Density and shear modulus calculated for crystals that contain rubidium

For this part of the report, 6 crystals that contain rubidium were calculated with SevenNet-0 in SevenNet, and their density and shear modulus are given in the table.

| crystal | density (g/cm³) | shear modulus (GPa) |
|---|---|---|
| Rb4ClF3 (Pm-3m) | 3.22 | 11.51 |
| Rb3K3Ag2O2 (P-4m2) | 3.11 | 10.64 |
| Rb2NbAsP (Immm) | 4.01 | 16.50 |
| Rb4AsF (R-3m) | 3.51 | 4.93 |
| Rb2Co3S4 (Fmmm) | 4.14 | 9.77 |
| Rb3K3Cu2O2 (P-4m2) | 2.65 | 10.37 |

Rb2Co3S4 came out with the highest density, 4.14 g/cm³, and Rb3K3Cu2O2 with the lowest density, 2.65 g/cm³. I looked for a link between shear modulus and density but found none that was clear in these data.